Crystals of space group Pmm2 that contain oxygen: band gaps

Listed are 12 crystals of space group Pmm2 that contain oxygen and their band gaps. The calculations used PBE and were carried out in CP2K 2026.2. The crystal structures were relaxed beforehand with PBEsol. The mean atomic mass is not a calculated result. It follows from the chemical formula.

\begin{tabular}{lrr}
\hline
crystal & mean atomic mass (u) & band gap (eV) \\
\hline
SrCaHf2O6 & 58 & 4.020 \\
SrMgZrHfO6 & 48 & 2.947 \\
Ba3ZrTi2O9 & 50 & 2.122 \\
Ba2TiSnO6 & 54 & 2.115 \\
Hf2TiGeO8 & 50 & 1.423 \\
ScTi2AuO6 & 43 & 1.260 \\
Sr2HfPbO6 & 66 & 1.126 \\
Nb2AuBiO6 & 69 & 0.697 \\
Ba2TiRuO6 & 52 & 0.000 \\
ReMoO6 & 47 & 0.000 \\
Cr2AuBiO6 & 61 & 0.000 \\
ZrHfNb2O8 & 49 & 0.000 \\
\hline
\end{tabular}

The mean atomic mass does not follow the band gap in any consistent way here. Crystals that contain strontium, 3 in all, average 2.698 eV in band gap, against 0.846 eV for the rest.